The table below lists the density, lattice parameter a and isotopically pure lattice thermal conductivity at 300 K of 6 crystals of space group P-43m that contain sulfur, all calculated with PET-MAD-S 1.6 in UPET 0.3.1.

| crystal | density (g/cm³) | a (Å) | lattice thermal conductivity at 300 K, single isotopes (W/(m K)) |
|---|---|---|---|
| Zn4Te3S | 5.38 | 5.931 | 13.5 |
| Zn4TeS3 | 4.64 | 5.578 | 15.8 |
| Zn4Se3S | 5.02 | 5.598 | 19.5 |
| MgZn3S4 | 3.56 | 5.457 | 21.0 |
| Mg3ZnS4 | 2.53 | 5.593 | 22.0 |
| Zn4SeS3 | 4.45 | 5.461 | 22.2 |

Crystals with a higher density tend to have a larger lattice parameter a as well, although the trend is not strict. Look at Zn4SeS3 and Mg3ZnS4 to see that the rule is not strict: Zn4SeS3 has a higher density (4.45 g/cm³ against 2.53 g/cm³), but a smaller lattice parameter a (5.461 Å against 5.593 Å). The lattice parameter a is largest for Zn4Te3S (5.931 Å) and smallest for MgZn3S4 (5.457 Å).